# Computed work function and mean nearest-neighbour distance in films that contain magnesium

The table lists 8 films that contain magnesium with their work function and mean nearest-neighbour distance, all calculated with PBE in the unnamed code.

<table>
<tr><th>crystal</th><th>crystal structure</th><th>film</th><th>work function (eV)</th><th>mean nearest-neighbour distance (Å)</th></tr>
<tr><td>Mg2PdPt(010)</td><td>C2/m</td><td>6.0 Å</td><td>3.8</td><td>2.66</td></tr>
<tr><td>MgIn3Cd2(10-10)</td><td>–</td><td>10 Å, Cd at the surface</td><td>3.8</td><td>3.08</td></tr>
<tr><td>MgIn3(100)</td><td>I4/mmm</td><td>9.2 Å</td><td>4.0</td><td>3.23</td></tr>
<tr><td>CaMgZr2Si4(010)</td><td>–</td><td>8 Å, Mg at the surface</td><td>4.1</td><td>2.61</td></tr>
<tr><td>MgTiTlAg(110)</td><td>–</td><td>10 Å, Tl at the surface</td><td>4.1</td><td>2.85</td></tr>
<tr><td>MgZn3O4(11-20)</td><td>R-3m</td><td>4.6 Å</td><td>4.7</td><td>2.03</td></tr>
<tr><td>MgHgS2(110)</td><td>P4/mmm</td><td>8.1 Å</td><td>4.9</td><td>2.64</td></tr>
<tr><td>MgZnO2(100)</td><td>Cmmm</td><td>3.9 Å</td><td>5.5</td><td>1.93</td></tr>
</table>

In most cases a crystal whose work function is larger than another's has a mean nearest-neighbour distance that is smaller. One case against the tendency: MgIn3(100) has a work function of 4.0 eV and Mg2PdPt(010) one of 3.8 eV, but the mean nearest-neighbour distance of MgIn3(100) (3.23 Å) is larger than that of Mg2PdPt(010) (2.66 Å).